# A table of density of states near the Fermi level and volume per atom for crystals of three elements

For 9 crystals of three elements, density of states near the Fermi level and volume per atom were computed with CP2K 2026.2 at the PBEsol level and are collected below.

| crystal | structure | DOS within 0.2 eV of the Fermi level (states/eV per atom) | volume per atom (Å³) |
|---|---|---|---|
| W2Si3Ge | Cm | 0.13 | 13.94 |
| TiVN2 | Pmm2 | 0.77 | 8.97 |
| NiPt2Ge2 | Amm2 | 0.42 | 15.23 |
| Sc4ZnPt | C2/m | 1.36 | 20.08 |
| Ba2PdO3 | Immm | 0.18 | 17.63 |
| Pt4SiPb3 | Pm | 0.38 | 20.67 |
| Y4PSe3 | Pm-3m | 0.37 | 22.90 |
| HfTaAl4 | F-43m | 0.46 | 16.31 |
| SiGe2C | Cm | 0.09 | 16.36 |

Among all entries, Sc4ZnPt has the highest density of states near the Fermi level at 1.36 states/eV per atom, while SiGe2C has the lowest at 0.09 states/eV per atom. No clear relation between density of states near the Fermi level and volume per atom is apparent in this table.